**Lattice parameter a and formation energy in crystals of space group P3m1 that contain tellurium**

Using CP2K and the LDA method, we computed the lattice parameter a and formation energy for 13 crystals of space group P3m1 that contain tellurium, and the table gathers them in one place. Only the mean atomic mass does not come from the calculations, since it is determined by the formula.

```
crystal      a (Å)  formation energy (eV/atom)  mean atomic mass (u)
Zr4Te3Se3S2  3.681                     -1.1682                 87.39
Ti4Te3Se3S2  3.454                     -0.9734                 72.94
Zn6Te2Se3S   4.016                     -0.5931                 76.37
Cd6Te2Se3S   4.334                     -0.4719                 99.89
Cd3HgTe2SeS  4.375                     -0.3804                113.01
Sn4TeSe3S4   3.740                     -0.3522                 80.63
Ge4TeSe3S4   3.469                     -0.2155                 65.27
Hg6Te2Se3S   4.357                     -0.1661                143.98
HgPbSb2Te5   4.350                     -0.1583                143.26
Ga2GeSb2Te7  4.139                     -0.1260                112.40
HgGeSb2Te5   4.274                     -0.0951                128.30
AlSb2AsTe5   4.199                     -0.0901                109.27
Ge2Sb2Te5    4.201                     -0.0827                114.09
```

No crystal here exceeds Cd3HgTe2SeS in lattice parameter a, which reaches 4.375 Å, and none falls below Ti4Te3Se3S2, at 3.454 Å. As a rule of thumb, the lattice parameter a follows the mean atomic mass here. A crystal whose mean atomic mass is higher mostly has a lattice parameter a that is larger. Compare Zr4Te3Se3S2 and Zn6Te2Se3S: the mean atomic mass is higher for Zr4Te3Se3S2 (87.39 u, against 76.37 u), while the lattice parameter a is smaller (3.681 Å, against 4.016 Å). Consider Zn6Te2Se3S 4.016 Å, Cd6Te2Se3S 4.334 Å, Hg6Te2Se3S 4.357 Å. As one element is replaced by the next heavier member of its group, the lattice parameter a increases each time.

Calculations of this kind do not show whether all of these crystals can actually be made, and some of them exist only on paper.